### Distance to the site's neighbours and density of states near the Fermi level of arsenic-doped crystals

The table below gives the calculated distance to the site's neighbours and density of states near the Fermi level of 8 arsenic-doped crystals, obtained with PBEsol in GPAW.

| crystal | crystal structure | defect | mean distance to neighbours (Å) | DOS within 0.4 eV of the Fermi level (states/eV per atom) |
|---|---|---|---|---|
| TaTeF2 | P4/mmm | As-doped, cell of 32 atoms | 2.462 | 0.504 |
| HfRuP | P-62m | As-doped, cell of 27 atoms | 2.664 | 0.498 |
| SnTe2 | Pa-3 | As-doped, cell of 24 atoms | 2.785 | 0.306 |
| SiGe7 | R3 | As-doped, cell of 32 atoms | 2.498 | 0.243 |
| Ge | R-3 | As-doped, cell of 32 atoms | 2.537 | 0.199 |
| Si5C | P-6m2 | As-doped, cell of 36 atoms | 2.355 | 0.184 |
| W3MoSi8 | Cmmm | As-doped, cell of 24 atoms | 2.650 | 0.173 |
| Si2Ge5Sn | P3m1 | As-doped, cell of 32 atoms | 2.515 | 0.147 |

The highest density of states near the Fermi level belongs to As-doped TaTeF2 (0.504 states/eV per atom), the lowest density of states near the Fermi level to As-doped Si2Ge5Sn (0.147 states/eV per atom). The density of states near the Fermi level and the distance to the site's neighbours do not appear to be related here in any clear way. Of the crystals listed, 4 contain silicon. Their mean density of states near the Fermi level is 0.187 states/eV per atom, compared with 0.377 states/eV per atom for the rest.